## Density, band gap and volume per atom of crystals of space group Immm that contain oxygen

SIESTA calculations with WC give the density, band gap and volume per atom listed here for 6 crystals of space group Immm that contain oxygen.

| crystal | density (g/cm³) | band gap (eV) | volume per atom (Å³) |
|---|---|---|---|
| Ti2SiGeO8 | 4.670 | 1.057 | 9.614 |
| ZrTiSi2O8 | 4.580 | 1.241 | 9.766 |
| Ti3GeO8 | 4.646 | 1.246 | 10.252 |
| GeSn3O8 | 6.490 | 0.284 | 11.871 |
| Ba2SrCaO8 | 5.018 | 2.564 | 14.626 |
| Ba2PdO3 | 6.911 | 0.000 | 17.183 |

Density ranges from 4.580 g/cm³ for ZrTiSi2O8 to 6.911 g/cm³ for Ba2PdO3. Crystals with a larger volume per atom mostly have a higher density as well. ZrTiSi2O8 does not fit this trend. Its volume per atom is larger than that of Ti2SiGeO8 (9.766 Å³ against 9.614 Å³), yet its density is lower (4.580 g/cm³ against 4.670 g/cm³). In g/cm³, density is 1.6605 times the mean atomic mass in u divided by the volume per atom in Å³. The 3 crystals that contain titanium have a mean density of 4.632 g/cm³, the others one of 6.140 g/cm³.

With WC, band gaps usually come out smaller than measured. Calculations of this kind leave open whether all these crystals can be made. Some exist only on paper.